### Crystals that contain selenium compared by band gaps

Calculations with PW91, run in PySCF 2.15.1, provide the band gaps of the 7 crystals that contain selenium in the table below. A relaxation with PBEsol precedes these calculations and supplies the structures. The mean atomic mass in the table follows from the formula rather than from the calculations.

```
crystal    structure  mean atomic mass (u)  band gap (eV)
GeSe             R3m                 75.80           0.28
MnSe       NiAs type                 66.95           0.00
Pb4Se3S       I4/mmm                137.22           0.23
GePbSeS       Pmc2_1                 97.72           0.76
OsSbSe        P2_1/c                130.32           1.20
Tl3AsSe3         R3m                132.14           0.29
Tl3AsSeS2         Cm                118.74           0.76
```

The data give no clear link between the band gap and the mean atomic mass. Of all entries, OsSbSe has the largest band gap, at 1.20 eV, and MnSe the smallest band gap, at 0.00 eV.